Using PBE as implemented in Quantum ESPRESSO, we computed the density of states near the Fermi level, substitution energy, distance to the site's neighbours and change in volume per atom of 18 phosphorus-doped crystals that contain carbon, and the table shows them side by side.

| crystal | crystal structure | defect | DOS within 0.4 eV of the Fermi level (states/eV per atom) | substitution energy (eV) | mean distance to neighbours (Å) | change in volume (%) |
|---|---|---|---|---|---|---|
| Si4GeC3 | P-43m | P-doped, cell of 32 atoms | 0.05 | -2.5 | 2.1954 | -1.575 |
| V2CN | P4/mmm | P-doped, cell of 32 atoms | 0.68 | 1.7 | 2.2888 | 3.757 |
| TaWSi2C4 | P3m1 | P-doped, cell of 32 atoms | 0.32 | -0.4 | 2.3011 | 2.759 |
| WC | WC type | P-doped, +0.5% biaxial strain in the (0001) plane, cell of 36 atoms | 0.13 | 0.9 | 2.3184 | 1.046 |
| Ti2C | R-3m | P-doped, cell of 36 atoms | 0.67 | 0.6 | 2.3264 | 2.234 |
| Ti3NbC4 | R-3m | P-doped, cell of 32 atoms | 0.27 | 0.9 | 2.3300 | 2.963 |
| NbMoCN | P6_3mc | P-doped, cell of 32 atoms | 0.30 | 0.7 | 2.3416 | 2.556 |
| Nb2WCN2 | P3m1 | P-doped, cell of 24 atoms | 0.15 | 1.1 | 2.3427 | 3.443 |
| Nb2AlC | R-3m | P-doped, cell of 28 atoms | 0.59 | 1.4 | 2.3495 | 3.045 |
| Si2GeC | P3m1 | P-doped, cell of 32 atoms | 0.18 | -0.7 | 2.3499 | 4.344 |
| HfNbAlC | P-3m1 | P-doped, cell of 32 atoms | 0.38 | 0.9 | 2.3505 | 2.480 |
| TaSiC2 | P-4m2 | P-doped, cell of 32 atoms | 0.45 | -0.3 | 2.4127 | 2.683 |
| Hf3TiC4 | R-3m | P-doped, cell of 32 atoms | 0.17 | 0.2 | 2.4158 | 2.628 |
| Ti4C3 | R-3m | P-doped, cell of 28 atoms | 0.65 | -1.4 | 2.4408 | 3.069 |
| HfNbC2 | P-6m2 | P-doped, cell of 36 atoms | 0.36 | 0.5 | 2.4630 | 2.505 |
| HfC | rock salt | P-doped, cell of 32 atoms | 0.15 | 0.5 | 2.4645 | 2.662 |
| Zr3CN2 | C2/m | P-doped, cell of 24 atoms | 0.31 | 1.2 | 2.4673 | 3.489 |
| ZrC | rock salt | P-doped, cell of 32 atoms | 0.18 | 0.1 | 2.4876 | 2.542 |

No other crystal in the table reaches the distance to the site's neighbours of P-doped ZrC, 2.4876 Å, and none falls below that of P-doped Si4GeC3, 2.1954 Å. No clear link between distance to the site's neighbours and change in volume per atom emerges from these rows. Among the 4 crystals that contain silicon, the mean distance to the site's neighbours is 2.3148 Å, compared with 2.3848 Å among the others.

Each defect is neutral, and any atom added or removed is taken from or given to the pure element.